We calculated the minimum optical phonon frequencies of 8 crystals of two elements. The method was r2SCAN+D4. The calculations ran in VASP. The mean atomic mass was not calculated. It is taken from the formula.

```
crystal               min. optical phonon at Γ (cm⁻¹)  mean atomic mass (u)
AlP (wurtzite)                                    112                  29.0
MgCl2 (R-3m)                                      163                  31.7
GaP (wurtzite)                                     47                  50.3
InP (wurtzite)                                     55                  72.9
AlSb (wurtzite)                                    51                  74.4
Al2Au (antifluorite)                              236                  83.6
InAs (wurtzite)                                    40                  94.9
AuSb2 (fluorite)                                   77                 146.8
```

For these crystals, knowing the minimum optical phonon frequency does not help to guess the mean atomic mass.